Computed lattice parameter a and density for crystals with the zinc-blende structure

We calculated the lattice parameter a and density of 6 crystals with the zinc-blende structure with MS-B86bl, using VASP 6.6.1, and collected the results in the table. You can get the mean atomic mass from the formula alone, without any calculation of the crystal.

```
crystal  a (Å)  density (g/cm³)  mean atomic mass (u)
BeO      3.832            2.953                 12.51
TiN      4.603            4.214                 30.94
GaP      5.475            4.076                 50.35
InAs     6.151            5.415                 94.87
ZnTe     6.145            5.524                 96.49
CdTe     6.578            5.602                120.00
```

In most cases a crystal with a higher mean atomic mass than another also has a larger lattice parameter a. An exception is ZnTe: its mean atomic mass is higher than that of InAs (96.49 u against 94.87 u), yet its lattice parameter a is smaller (6.145 Å against 6.151 Å).